### Calculated outward shift of the neighbours, defect formation energy and gap between filled and empty levels for point defects in crystals that contain scandium

We use Quantum ESPRESSO with PBE to calculate the outward shift of the neighbours, defect formation energy and gap between filled and empty levels of 9 point defects in crystals that contain scandium. The table shows the results.

```
crystal    crystal structure                                               defect  mean outward shift of neighbours (Å)  defect formation energy (eV)  gap between filled and empty levels (eV)
ScN                rock salt                          N vacancy, cell of 53 atoms                                   0.1                         -0.73                                     0.000
YScAlN3                 P3m1   N vacancy (next to 3 Al and 3 Y), cell of 23 atoms                                   0.1                          3.07                                     0.000
YSc2In2N5                R3m  N vacancy (next to 3 In and 3 Sc), cell of 29 atoms                                   0.1                          1.84                                     0.000
Y3Sc4InN8                 Pm     Y-on-Sc antisite (site 3 of 4), cell of 32 atoms                                   0.1                          0.43                                     0.501
Sc4InN5                 C2/m  N vacancy (next to 2 In and 4 Sc), cell of 29 atoms                                   0.0                          2.14                                     0.000
ScAl3O6                   Cm  O vacancy (next to 2 Al and 1 Sc), cell of 29 atoms                                   0.0                          6.10                                     1.693
ScAl5N6                   R3            N vacancy (site 2 of 4), cell of 23 atoms                                   0.0                          4.76                                     0.080
ScInN2                  Amm2    Sc-on-In antisite (site 2 of 3), cell of 24 atoms                                  -0.1                         -4.63                                     0.895
LaScSi2O7                 C2            O vacancy (site 2 of 4), cell of 32 atoms                                  -0.2                          5.74                                     3.713
```

Crystals with a larger outward shift of the neighbours tend to have a smaller gap between filled and empty levels. The trend breaks for the Y-on-Sc antisite in Y3Sc4InN8 and the N vacancy in Sc4InN5. Although the outward shift of the neighbours of the Y-on-Sc antisite in Y3Sc4InN8 is larger (0.1 Å, compared with 0.0 Å for the N vacancy in Sc4InN5), the gap between filled and empty levels of the Y-on-Sc antisite in Y3Sc4InN8 is larger (0.501 eV, compared with 0.000 eV).

All defects here are neutral. Their energies refer to atoms exchanged with the pure elements.